Values of transverse speed of sound and lattice parameter c for 7 crystals of space group R3m are given below. They were computed with SIESTA using PW91.

| crystal | transverse speed of sound (km/s) | c (Å) |
|---|---|---|
| Hg2SeS | 1.326 | 21.2986 |
| Cd2SeS | 1.771 | 21.0500 |
| In2SbP | 2.126 | 21.9876 |
| Mg2SeS | 2.590 | 20.3913 |
| MgSnN2 | 3.314 | 17.0887 |
| AlInO3 | 3.938 | 18.1693 |
| TiWCN | 4.001 | 15.1593 |

Of all entries, TiWCN has the highest transverse speed of sound, at 4.001 km/s, and Hg2SeS the lowest, at 1.326 km/s. Crystals with a higher transverse speed of sound tend to have a smaller lattice parameter c. In2SbP and Hg2SeS do not follow this tendency. The transverse speed of sound of In2SbP is higher (2.126 km/s vs. 1.326 km/s), yet its lattice parameter c is larger than that of Hg2SeS (21.9876 Å vs. 21.2986 Å). For the 3 entries that contain sulfur, the mean transverse speed of sound is 1.896 km/s. It is 3.345 km/s for all other entries.